### The mean nearest-neighbour distance and surface energy of films that contain phosphorus

Here are the mean nearest-neighbour distance and surface energy I calculated for 9 films that contain phosphorus, using SevenNet-0 as implemented in SevenNet.

| crystal | crystal structure | film | mean nearest-neighbour distance (Å) | surface energy (J/m²) |
|---|---|---|---|---|
| Ga3SbAsP(11-20) | P3m1 | 4.1 Å | 2.4327 | 0.373 |
| NaSrP(10-10) | P-62m | 20.0 Å | 2.9575 | 0.532 |
| B2PN(11-20) | R3m | 4.3 Å | 1.6360 | 0.479 |
| NaLaCd4P4(100) | P2/m | 7.0 Å | 2.6484 | 0.322 |
| Ga3InP4(11-20) | P3m1 | 7.9 Å | 2.3702 | 0.552 |
| Mg3P2(11-20) | P-3m1 | 12.4 Å | 2.5621 | 0.805 |
| GaInSbP(11-20) | P3m1 | 8.5 Å | 2.5278 | 0.242 |
| NbMnP(010) | Pnma | 3.6 Å | 2.3519 | 2.181 |
| Al2GaIn2P5(11-20) | R3m | 4.0 Å | 2.3625 | 0.524 |

Of all the crystals in the table, NaSrP(10-10) has the largest mean nearest-neighbour distance, at 2.9575 Å, while B2PN(11-20) has the smallest, at 1.6360 Å. In this set of crystals, knowing the mean nearest-neighbour distance tells you little about the surface energy. For Ga3InP4(11-20) and NbMnP(010) the mean nearest-neighbour distance is nearly the same, 2.3702 Å against 2.3519 Å, whereas the surface energy differs markedly, 0.552 J/m² against 2.181 J/m².